# Band gap, electron affinity and ionisation energy of films that contain phosphorus: calculated values

The table lists the calculated band gap, electron affinity and ionisation energy of 12 films that contain phosphorus. All values were obtained with HSE03 in VASP. The crystal structures were relaxed beforehand with PBE.

| crystal | crystal structure | film | band gap (eV) | electron affinity (eV) | ionisation energy (eV) |
|---|---|---|---|---|---|
| Al5As2P3(11-20) | R3m | 5.9 Å | 0.8 | 5.00 | 5.8 |
| In2PN(11-20) | P3m1 | 9.7 Å | 0.6 | 4.71 | 5.3 |
| AlGa2SbP2(11-20) | P3m1 | 6.1 Å | 0.7 | 4.70 | 5.4 |
| ZnGeP2(110) | I-42d | 7.8 Å | 1.2 | 4.48 | 5.7 |
| ZnSnAsP(010) | Cc | 8.2 Å | 1.1 | 4.27 | 5.3 |
| Al2In2P3N(11-20) | – | 8 Å, N at the surface | 1.4 | 4.08 | 5.5 |
| InP(10-10) | wurtzite | 10.9 Å | 1.5 | 3.93 | 5.4 |
| Ga2SbP(110) | Pmn2_1 | 10.7 Å | 1.3 | 3.79 | 5.1 |
| Al2AsP(11-20) | R3m | 4.0 Å | 2.6 | 3.57 | 6.2 |
| Al2In3As4P(010) | Cm | 4.2 Å | 2.3 | 3.42 | 5.7 |
| In2AsP(11-20) | P3m1 | 4.3 Å | 2.4 | 3.36 | 5.8 |
| Na3P(0001) | P6_3/mmc | 17.7 Å | 0.9 | 2.06 | 2.9 |

The electron affinity is largest for Al5As2P3(11-20), at 5.00 eV, and smallest for Na3P(0001), at 2.06 eV. The band gap and the electron affinity tend to move in opposite directions: where the band gap is larger, the electron affinity is mostly smaller. InP(10-10) and Na3P(0001) depart from this tendency. The band gap of InP(10-10) is larger (1.5 eV against 0.9 eV), but its electron affinity is larger (3.93 eV against 2.06 eV).